Using GPAW at the GLLB-SC level, I obtained the band gaps for 9 crystals that contain sulfur, as tabulated below. For the crystal structures, I relied on a prior relaxation performed with PBE. The mean atomic mass is taken from the formula of each crystal and does not come from the computations.

| crystal | structure | mean atomic mass (u) | band gap (eV) |
|---|---|---|---|
| SnPb2S4 | Ama2 | 94 | 3.138 |
| ScAgS2 | R3m | 54 | 2.564 |
| BaZrS3 | Pnma | 65 | 2.342 |
| Zn6Se5S | Cm | 68 | 2.253 |
| Tl2SnAs2S6 | P-3 | 79 | 1.986 |
| HfS2 | P4_2/nmc | 81 | 1.710 |
| TiTl2As2S6 | P-3 | 73 | 1.634 |
| Pb3SeS2 | I4/mmm | 127 | 1.126 |
| Cu2ZnSnS4 | I-4 | 55 | 1.008 |

SnPb2S4 shows the largest band gap in the table, 3.138 eV, while Cu2ZnSnS4 shows the smallest, 1.008 eV. I find no clear relation between the mean atomic mass and the band gap in this set. Although the mean atomic mass of ScAgS2 (54 u) is close to that of Cu2ZnSnS4 (55 u), their band gaps differ markedly, at 2.564 eV and 1.008 eV.